For 11 crystals that contain tantalum, the mean nearest-neighbour distance and density listed here come from calculations with PBE+D3(BJ), carried out in VASP 6.6.1. Unlike the other columns, the mean atomic mass needs no calculation of this kind, since it comes straight from the formula.

\begin{tabular}{lrrrr}
\hline
crystal & structure & mean nearest-neighbour distance (Å) & density (g/cm³) & mean atomic mass (u) \\
\hline
TaFeP2Cl2 & P-6m2 & 2.40 & 6.183 & 62 \\
TaW2SnSe3S5 & P3m1 & 2.51 & 7.449 & 89 \\
ScTaTe2O2 & P3m1 & 2.37 & 7.469 & 86 \\
TaRe2SnSe3S5 & P3m1 & 2.50 & 7.484 & 89 \\
TaBiSe2S2 & P3m1 & 2.66 & 7.575 & 102 \\
TaWP2Cl2 & P-6m2 & 2.55 & 7.936 & 83 \\
TaBiSe4 & P-6m2 & 2.75 & 8.086 & 118 \\
TaWSeS3 & Cm & 2.44 & 8.091 & 90 \\
TaAsCl & P-3m1 & 2.60 & 8.588 & 97 \\
TaW3Te2Se6 & Pm & 2.58 & 9.494 & 122 \\
TaRe2WTe8 & Pm & 2.72 & 9.879 & 147 \\
\hline
\end{tabular}

Of all the crystals listed, TaBiSe4 has the largest mean nearest-neighbour distance, namely 2.75 Å, and ScTaTe2O2 the smallest, namely 2.37 Å. There is a general trend linking the two properties. Crystals whose mean nearest-neighbour distance is larger mostly have a mean atomic mass that is higher too. Not every crystal follows suit. Although TaWP2Cl2 exceeds TaWSeS3 in mean nearest-neighbour distance, with 2.55 Å against 2.44 Å, its mean atomic mass of 83 u is lower than that of TaWSeS3, which is 90 u.